The table lists the work function and mean nearest-neighbour distance of 15 sheets that contain tantalum, calculated with r2SCAN in the unnamed plane-wave code.

| crystal | work function (eV) | mean nearest-neighbour distance (Å) |
|---|---|---|
| Ta2PdTe5 | 4.8 | 2.7296 |
| ZrTaSe4 | 5.0 | 2.6202 |
| ZrHfTa2Se8 | 4.9 | 2.6187 |
| HfTaSe4 | 4.9 | 2.6170 |
| ZrTaMo2Se8 | 5.7 | 2.5690 |
| TaNbMo2Se8 | 5.6 | 2.5549 |
| Ta2PdSe5 | 5.2 | 2.5501 |
| TaWMo2Se8 | 5.5 | 2.5420 |
| TaMo3Se8 | 5.5 | 2.5384 |
| Ta2NiSe5 | 5.1 | 2.4635 |
| TaNb3S8 | 6.2 | 2.4632 |
| TaMoS4 | 6.1 | 2.4289 |
| TaWS4 | 6.0 | 2.4258 |
| TaWMoS6 | 5.9 | 2.4143 |
| TaMo3S8 | 6.0 | 2.4118 |

At the two ends of the range in mean nearest-neighbour distance stand Ta2PdTe5, with 2.7296 Å, and TaMo3S8, with 2.4118 Å. Crystals with a larger work function tend to have a smaller mean nearest-neighbour distance. An exception is ZrTaMo2Se8. With a larger work function than Ta2NiSe5 (5.7 eV and 5.1 eV), it has the larger mean nearest-neighbour distance (2.5690 Å and 2.4635 Å).